## Table: maximum atomic spin moment and density of states near the Fermi level of films that contain nitrogen

This table holds maximum atomic spin moment and density of states near the Fermi level of 7 films that contain nitrogen, each computed with LDA using SIESTA. The crystal structures had been relaxed with PBEsol before these calculations.

| crystal | crystal structure | film | max. spin moment of an atom (μB) | DOS within 0.2 eV of the Fermi level (states/eV per atom) |
|---|---|---|---|---|
| Zr2VN3(010) | Immm | 4.5 Å | 0.54 | 0.656 |
| CrN(11-20) | P6_3/mmc | 6.6 Å | 0.67 | 0.855 |
| Ti2CrN3(10-10) | P-3m1 | 5.1 Å | 0.77 | 0.483 |
| NbVN2(11-20) | P-6m2 | 8.5 Å | 0.78 | 0.516 |
| TaCrN2(010) | Cm | 4.1 Å | 1.34 | 0.775 |
| Na2MnN2(11-20) | P-3m1 | 8.9 Å | 2.44 | 0.337 |
| HfTiCrN3(110) | I4mm | 6.5 Å | 2.70 | 0.284 |

The density of states near the Fermi level spans 0.284 states/eV per atom (HfTiCrN3(110)) to 0.855 states/eV per atom (CrN(11-20)). In most cases a higher density of states near the Fermi level comes with a smaller maximum atomic spin moment. Not every pair follows this. For TaCrN2(010) the density of states near the Fermi level is 0.775 states/eV per atom, for Ti2CrN3(10-10) it is 0.483 states/eV per atom, yet the maximum atomic spin moment of TaCrN2(010), at 1.34 μB, is larger than the 0.77 μB of Ti2CrN3(10-10).